Point defects in crystals that contain iron and their outward shift of the neighbours and maximum shift of a host atom

The table lists the outward shift of the neighbours and maximum shift of a host atom of 9 point defects in crystals that contain iron. All values were calculated with PET-OMat-S in UPET.

```
crystal      crystal structure                                                       defect  mean outward shift of neighbours (Å)  max. shift of a host atom (Å)
MnFe3                    P-6m2                 Fe vacancy (next to 12 Fe), cell of 35 atoms                                 -0.01                           0.03
LaFeSi                  P4/nmm                          La-on-Fe antisite, cell of 24 atoms                                  0.46                           0.51
Fe3Sn                 P6_3/mmc                          Fe-on-Sn antisite, cell of 24 atoms                                 -0.07                           0.09
MnFe2Co6Si3             I4/mmm            Fe-on-Si antisite (site 1 of 2), cell of 24 atoms                                  0.01                           0.02
FeNi6Pt                 P4/mmm  Pt-on-Ni antisite (next to 4 Fe and 8 Ni), cell of 32 atoms                                  0.05                           0.05
TaFe2              cubic Laves                          Fe-on-Ta antisite, cell of 24 atoms                                 -0.04                           0.13
Y2Al4FeGe2              I4/mmm                          Ge-on-Al antisite, cell of 36 atoms                                  0.00                           0.06
FeCo                 CsCl type                          Fe-on-Co antisite, cell of 32 atoms                                  0.00                           0.00
FeCo4Ni3                 P-4m2                          Ni-on-Fe antisite, cell of 32 atoms                                  0.00                           0.02
```

The outward shift of the neighbours ranges from -0.07 Å for the Fe-on-Sn antisite in Fe3Sn to 0.46 Å for the La-on-Fe antisite in LaFeSi. Knowing the maximum shift of a host atom does not help to predict the outward shift of the neighbours in this set.